Crystals of four elements and their formation energy, volume per atom and maximum atomic spin moment

The following table gives formation energy, volume per atom and maximum atomic spin moment for 8 crystals of four elements. Each value is a calculated one. The method is PBEsol, and the program is GPAW.

| crystal | formation energy (eV/atom) | volume per atom (Å³) | max. spin moment of an atom (μB) |
|---|---|---|---|
| Mn3Al5CdCu3 (P4mm) | -0.1665 | 13.3 | 2.530 |
| Co3NiSiSn (P3m1) | -0.1683 | 11.9 | 0.631 |
| TiFe2Co2Ni7 (P-4m2) | -0.1712 | 10.9 | 2.778 |
| Al2Fe6Si3Sn (P3m1) | -0.3022 | 13.8 | 1.452 |
| Al3CoNiRh (P4mm) | -0.7627 | 12.2 | 0.428 |
| TiCrCN (Pmmm) | -0.7838 | 9.1 | 2.048 |
| Sc4MnZnSe8 (F-43m) | -1.3505 | 23.3 | 4.047 |
| Sr2HfRuO6 (I4/m) | -2.6420 | 12.7 | 1.384 |

The maximum atomic spin moment ranges from 0.428 μB for Al3CoNiRh to 4.047 μB for Sc4MnZnSe8. Knowing the maximum atomic spin moment of a crystal here says little about its volume per atom. Not all of these crystals may be possible to make. The calculations do not settle this, and some exist only on paper.